## Comparing formation energy, lattice parameter a and band gap across crystals of space group P-4m2 that contain sulfur

We use the unnamed code with PBE to calculate the formation energy, lattice parameter a and band gap of 11 crystals of space group P-4m2 that contain sulfur. The table shows the results.

| crystal | formation energy (eV/atom) | a (Å) | band gap (eV) |
|---|---|---|---|
| HfSn3S8 | -0.46 | 4.27 | 0.000 |
| MnHgS2 | -0.35 | 4.10 | 0.000 |
| ZnHgTeS | -0.34 | 4.27 | 0.000 |
| CuHgTeS | -0.09 | 4.04 | 0.000 |
| CdHgTeS | -0.33 | 4.46 | 0.000 |
| CdHgS2 | -0.40 | 4.22 | 0.223 |
| ZrTiS4 | -1.13 | 4.32 | 0.261 |
| Zr2HfTiS8 | -1.23 | 4.36 | 0.360 |
| Zr3HfS8 | -1.34 | 4.41 | 0.865 |
| MgHgS2 | -0.78 | 4.16 | 1.082 |
| MgMnS2 | -1.03 | 3.96 | 2.088 |

Most crystals follow one pattern here: the higher the formation energy, the smaller the band gap. Compared with ZrTiS4, MgHgS2 goes against the trend. It has a higher formation energy, -0.78 eV/atom instead of -1.13 eV/atom, and still its band gap of 1.082 eV is larger than the 0.261 eV of ZrTiS4. We find a further exception in MgMnS2 and Zr2HfTiS8. Although MgMnS2 has the higher formation energy (-1.03 eV/atom for MgMnS2, -1.23 eV/atom for Zr2HfTiS8), its band gap of 2.088 eV is larger than the 0.360 eV of Zr2HfTiS8.